What follows is a table of electron affinity, ionisation energy and band gap for 7 films that contain gallium, all of it calculated with r2SCAN+rVV10 in the unnamed code. The geometries were relaxed beforehand, using r2SCAN.

```
crystal             crystal structure    film  electron affinity (eV)  ionisation energy (eV)  band gap (eV)
GaIn3P4(010)                       Cm   4.1 Å                    3.57                   5.672           2.10
Al2GaIn2As5(11-20)                R3m   4.1 Å                    3.60                   5.625           2.03
Al2Ga2AsP3(010)                    Cm   3.9 Å                    3.67                   5.979           2.31
AlGaO3(010)                        Cc  11.2 Å                    3.76                   7.400           3.64
Ga2In3As5(11-20)                  R3m   8.4 Å                    3.91                   5.202           1.29
AlGa2InSb4(11-20)                 R3m   6.6 Å                    4.64                   4.925           0.29
GaInAg2Se4(100)                   I-4  15.0 Å                    5.25                   5.902           0.65
```

- The band gap and the ionisation energy largely move in step: the larger the one, the higher the other, as a rule.
- The tendency does not hold for Al2GaIn2As5(11-20) compared with GaInAg2Se4(100). Although the band gap of Al2GaIn2As5(11-20) is larger (2.03 eV against 0.65 eV), its ionisation energy, 5.625 eV, is lower than the 5.902 eV of GaInAg2Se4(100).
- The largest band gap in the table belongs to AlGaO3(010), at 3.64 eV, and the smallest to AlGa2InSb4(11-20), at 0.29 eV.